### Table of density of states near the Fermi level and change in volume per atom for point defects in crystals that contain tin

My calculations with PBEsol in the unnamed plane-wave code gave the density of states near the Fermi level and change in volume per atom of the 6 point defects in crystals that contain tin shown in the table.

```
crystal     crystal structure                      defect  DOS within 0.4 eV of the Fermi level (states/eV per atom)  change in volume (%)
Au5Sn                     R32                      25% Rh                                                       0.38                  −2.1
Ni2CuAuSn4               P2/m  Co-doped, cell of 32 atoms                                                       0.45                  −0.2
Ge2SnPb                  Pmm2                      25% In                                                       0.24                  −1.1
Si2GeSn                  P3m1                    11.1% Mg                                                       0.15                  −1.2
MoSnO4                 I4_1md  Ta-doped, cell of 24 atoms                                                       0.27                   1.0
Ag5HgSn2                   Pm                      10% Pb                                                       0.33                   6.4
```

I also checked whether the change in volume per atom depends on the density of states near the Fermi level, but the values in the table show no clear link. The density of states near the Fermi level ranges from 0.15 states/eV per atom for Si2GeSn with 11.1% Mg to 0.45 states/eV per atom for Co-doped Ni2CuAuSn4.